Each row of the table is one of 12 crystals that contain sulfur, and the columns give the effective hole mass, band gap and volume per atom. All values come from calculations with AM05, run in VASP.

```
crystal           hole mass (mₑ)  band gap (eV)  volume per atom (Å³)
RbLiSO (P3m1)                2.6            1.0                  23.0
InPS4 (I-4)                  0.9            2.5                  25.1
Zn3Te2S (C222)               0.2            1.1                  25.0
ScPS4 (I-4)                  1.6            1.5                  23.8
SrMgS2 (P4/mmm)              0.4            1.6                  22.9
NaLiSO (P3m1)                1.1            0.3                  16.9
VCu3SeS3 (R3m)               0.7            1.0                  19.6
BaMoS4 (I4_1/a)              1.2            1.1                  27.9
VCu3Se3S (R3m)               0.6            0.8                  20.7
AlGaAu2S4 (I-4)              0.2            0.4                  20.6
SrS (rock salt)              0.5            2.4                  27.0
Ga2CuPS2 (I-4m2)             0.3            0.5                  19.0
```

The band gap ranges from 0.3 eV for NaLiSO to 2.5 eV for InPS4. In most cases, a crystal whose band gap is larger also has a volume per atom that is larger, although there are exceptions. Compare SrMgS2 with Zn3Te2S. Although SrMgS2 has the larger band gap (1.6 eV, against 1.1 eV for Zn3Te2S), its volume per atom of 22.9 Å³ is smaller than the 25.0 Å³ of Zn3Te2S.